### A table of density and effective hole mass for crystals that contain arsenic

Using the unnamed code with r2SCAN+rVV10, we obtained the density and effective hole mass of 14 crystals that contain arsenic, listed below.

| crystal | structure | density (g/cm³) | hole mass (mₑ) |
|---|---|---|---|
| B6AsN5 | R32 | 2.740 | 0.447 |
| SnPbAs2 | R3m | 5.897 | 0.391 |
| Ba2TaAsO6 | Fm-3m | 7.362 | 0.322 |
| Al4SbAsP2 | I-42m | 3.313 | 0.292 |
| Mg2SiGeAs4 | I-4 | 3.915 | 0.248 |
| AlGaAsP | Pmm2 | 3.931 | 0.246 |
| As4Te3S3 | R3m | 5.367 | 0.246 |
| AlGa2As2P | Pm | 4.418 | 0.207 |
| Ga2AsP | P3m1 | 4.791 | 0.187 |
| GaB2SbAs2 | P3m1 | 5.590 | 0.179 |
| AlGa5As6 | R3 | 5.065 | 0.176 |
| Ga4SbAsP2 | I-42m | 4.939 | 0.160 |
| Ga4As3P | Amm2 | 5.075 | 0.151 |
| AlGa2SbAs2 | Pm | 4.947 | 0.142 |

Here the effective hole mass and the density appear largely unrelated. At the two ends of the density range sit Ba2TaAsO6, with 7.362 g/cm³, and B6AsN5, with 2.740 g/cm³.